Computed band gaps across crystals of space group R3m

For 6 crystals of space group R3m, the band gaps were calculated with AM05 using SIESTA. The results are given below. The geometries used here had been relaxed with r2SCAN. The mean atomic mass is not a calculated result but follows from the formula.

| crystal | band gap (eV) | mean atomic mass (u) |
|---|---|---|
| ZrTiPb2O6 | 2.624 | 64.9 |
| Ti2Pt2SiGe | 0.865 | 97.8 |
| Al7Sb2As4P | 0.581 | 54.5 |
| Zr2Ti5C3N4 | 0.000 | 36.7 |
| Ga7Sb2As4P | 0.000 | 75.9 |
| In7Sb2As4P | 0.000 | 98.4 |

In these data, the band gap gives no clear indication of the mean atomic mass.

Calculations of this kind say nothing about whether each of these crystals can be prepared. Several are hypothetical.